Crystals of space group Pm-3n: density of states near the Fermi level and formation energy

Below you will find 9 crystals of space group Pm-3n. Their density of states near the Fermi level and formation energy were computed with PBE in GPAW 26.7.0. We list the mean atomic mass for reference. It is obtained from the formula alone.

```
crystal	DOS within 0.2 eV of the Fermi level (states/eV per atom)	mean atomic mass (u)	formation energy (eV/atom)
Cr3Ga	0.69	56.4	-0.0293
Ti3Hg	0.88	86.0	-0.1111
NbGe3	1.11	77.7	0.1376
V3Pb	1.36	90.0	0.2136
V3Pt	1.40	87.0	-0.4184
Nb3Sn	1.45	99.4	-0.1797
V3Sn	1.48	67.9	-0.0784
V3Ge	1.50	56.4	-0.3331
V3Si	1.53	45.2	-0.4600
```

Among these crystals, V3Pb has the highest formation energy (0.2136 eV/atom) and V3Si the lowest (-0.4600 eV/atom). On the whole, a higher formation energy goes with a lower density of states near the Fermi level in this table. Expect some exceptions. The tendency does not hold for V3Pb and Cr3Ga. The formation energy of V3Pb is 0.2136 eV/atom and that of Cr3Ga is -0.0293 eV/atom, but the density of states near the Fermi level of V3Pb (1.36 states/eV per atom) is higher than that of Cr3Ga (0.69 states/eV per atom). Another exception is V3Sn: it has a higher formation energy than V3Pt (-0.0784 eV/atom versus -0.4184 eV/atom), but its density of states near the Fermi level is higher (1.48 states/eV per atom versus 1.40 states/eV per atom). In the series V3Si -0.4600 eV/atom, V3Ge -0.3331 eV/atom, V3Sn -0.0784 eV/atom, V3Pb 0.2136 eV/atom, only one element changes, moving down a group, and the formation energy increases every time.